Table of formation energy, density and volume per atom for crystals that contain iridium

The following table reports calculated formation energy, density and volume per atom for 11 crystals that contain iridium. The calculations were made with PBEsol, and GPAW was used throughout. The values of mean atomic mass are taken from the formula of each crystal and were not calculated.

```
crystal    structure  mean atomic mass (u)  formation energy (eV/atom)  density (g/cm³)  volume per atom (Å³)
Cu7Ir         P4/mmm                 79.63                        0.07             11.2                11.842
AlCuIr          P3m1                 94.25                       -0.20             11.6                13.435
YIr5          P6/mmm                175.00                       -0.21             17.2                16.931
IrTe2           C2/m                149.14                       -0.32             10.6                23.393
NiIrSi         P-62m                 93.00                       -0.54             12.8                12.097
TiIrSi2         Pmmm                 74.06                       -0.60              9.1                13.528
IrSi           P2_13                110.15                       -0.63             13.8                13.222
Co3IrSi4          R3                 60.17                       -0.67              8.8                11.374
CeAl2Ir2      I4/mmm                115.70                       -0.69             10.7                17.946
Al3NiRhIr       P4mm                 72.46                       -0.87              9.4                12.847
CeIr2P2       P4/nmm                117.30                       -1.07             12.1                16.129
```

The volume per atom generally increases with the mean atomic mass. Where the mean atomic mass is higher, the volume per atom is for the most part larger too. The tendency does not hold for Cu7Ir and Al3NiRhIr. With a mean atomic mass of 79.63 u, Cu7Ir lies above Al3NiRhIr at 72.46 u, yet the volume per atom of Cu7Ir is smaller, with 11.842 Å³ against 12.847 Å³.